## Project table of point defects in crystals that contain manganese with maximum shift of a host atom and maximum atomic spin moment

For this entry we calculated the maximum shift of a host atom and maximum atomic spin moment of 6 point defects in crystals that contain manganese, using LDA as implemented in VASP.

| crystal | crystal structure | defect | max. shift of a host atom (Å) | max. spin moment of an atom (μB) |
|---|---|---|---|---|
| KLiMnO2 | C2/m | Li vacancy, cell of 29 atoms | 0.4 | 4.05 |
| MnCo2Si | Heusler | Si vacancy, cell of 31 atoms | 0.0 | 2.68 |
| MnS | rock salt | S vacancy, cell of 31 atoms | 0.6 | 3.31 |
| TiMnPd2Sb2 | R3m | Pd-on-Ti antisite, cell of 24 atoms | 0.1 | 3.80 |
| Mn2MoSnO7 | Cm | O vacancy (site 1 of 5), cell of 32 atoms | 0.7 | 4.04 |
| TiMnCo2 | Heusler | Ti vacancy, cell of 31 atoms | 0.0 | 2.69 |

On the whole, the maximum shift of a host atom goes up as the maximum atomic spin moment goes up. Expect some exceptions. For the Li vacancy in KLiMnO2 and the S vacancy in MnS the rule breaks down. The maximum atomic spin moment is 4.05 μB for the Li vacancy in KLiMnO2 and 3.31 μB for the S vacancy in MnS, while the maximum shift of a host atom is 0.4 Å for the Li vacancy in KLiMnO2 and 0.6 Å for the S vacancy in MnS, so the maximum shift of a host atom of the Li vacancy in KLiMnO2 is smaller. The Li vacancy in KLiMnO2 and the O vacancy in Mn2MoSnO7 have nearly the same maximum atomic spin moment, 4.05 μB and 4.04 μB, but clearly different values of the maximum shift of a host atom, 0.4 Å and 0.7 Å.